For 12 crystals that contain cobalt, the table gives the density of states near the Fermi level, volume per atom and degree of spin polarisation near the Fermi level as calculated with PBE in VASP.

```json
[
  {"crystal": "TaCo3Ir3Mo", "structure": "Pm", "DOS within 0.2 eV of the Fermi level (states/eV per atom)": 0.7, "volume per atom (Å³)": 13.5, "degree of spin polarisation (%)": 12.9},
  {"crystal": "Co3PbC", "structure": "Pm-3m", "DOS within 0.2 eV of the Fermi level (states/eV per atom)": 0.8, "volume per atom (Å³)": 11.9, "degree of spin polarisation (%)": 22.2},
  {"crystal": "Mn3CoTe4", "structure": "P-3m1", "DOS within 0.2 eV of the Fermi level (states/eV per atom)": 0.8, "volume per atom (Å³)": 21.5, "degree of spin polarisation (%)": 25.6},
  {"crystal": "Co3Ag2Ru", "structure": "P3m1", "DOS within 0.2 eV of the Fermi level (states/eV per atom)": 1.0, "volume per atom (Å³)": 13.7, "degree of spin polarisation (%)": 32.9},
  {"crystal": "Al5Co3Ni2", "structure": "P-6m2", "DOS within 0.2 eV of the Fermi level (states/eV per atom)": 0.9, "volume per atom (Å³)": 13.3, "degree of spin polarisation (%)": 57.7},
  {"crystal": "Mn3Co2Ni", "structure": "P4/mmm", "DOS within 0.2 eV of the Fermi level (states/eV per atom)": 0.8, "volume per atom (Å³)": 11.9, "degree of spin polarisation (%)": 60.8},
  {"crystal": "CoCu2", "structure": "I4/mmm", "DOS within 0.2 eV of the Fermi level (states/eV per atom)": 0.8, "volume per atom (Å³)": 11.6, "degree of spin polarisation (%)": 62.7},
  {"crystal": "MnCoPd2", "structure": "Pmmm", "DOS within 0.2 eV of the Fermi level (states/eV per atom)": 0.8, "volume per atom (Å³)": 13.9, "degree of spin polarisation (%)": 63.5},
  {"crystal": "AlCo2Ag2Bi", "structure": "P3m1", "DOS within 0.2 eV of the Fermi level (states/eV per atom)": 1.2, "volume per atom (Å³)": 18.5, "degree of spin polarisation (%)": 65.4},
  {"crystal": "Fe2Co2NiPd3", "structure": "P2/m", "DOS within 0.2 eV of the Fermi level (states/eV per atom)": 0.9, "volume per atom (Å³)": 13.0, "degree of spin polarisation (%)": 69.6},
  {"crystal": "Co2NiPt3", "structure": "P-3m1", "DOS within 0.2 eV of the Fermi level (states/eV per atom)": 1.5, "volume per atom (Å³)": 13.6, "degree of spin polarisation (%)": 73.8},
  {"crystal": "Co2NiPd", "structure": "Pmmm", "DOS within 0.2 eV of the Fermi level (states/eV per atom)": 1.2, "volume per atom (Å³)": 12.2, "degree of spin polarisation (%)": 77.1}
]
```

The degree of spin polarisation near the Fermi level ranges from 12.9 % for TaCo3Ir3Mo to 77.1 % for Co2NiPd. Density of states near the Fermi level and degree of spin polarisation near the Fermi level mostly rise together: a higher density of states near the Fermi level usually means a higher degree of spin polarisation near the Fermi level. Compare Co3Ag2Ru and MnCoPd2: the density of states near the Fermi level of Co3Ag2Ru is higher (1.0 states/eV per atom against 0.8 states/eV per atom), but its degree of spin polarisation near the Fermi level is lower (32.9 % against 63.5 %). A further exception: with 0.9 states/eV per atom against 0.8 states/eV per atom, Al5Co3Ni2 has a higher density of states near the Fermi level than CoCu2, yet a lower degree of spin polarisation near the Fermi level (57.7 % against 62.7 %). Mean degree of spin polarisation near the Fermi level: 67.8 % for the 5 crystals that contain nickel, 40.7 % for the others.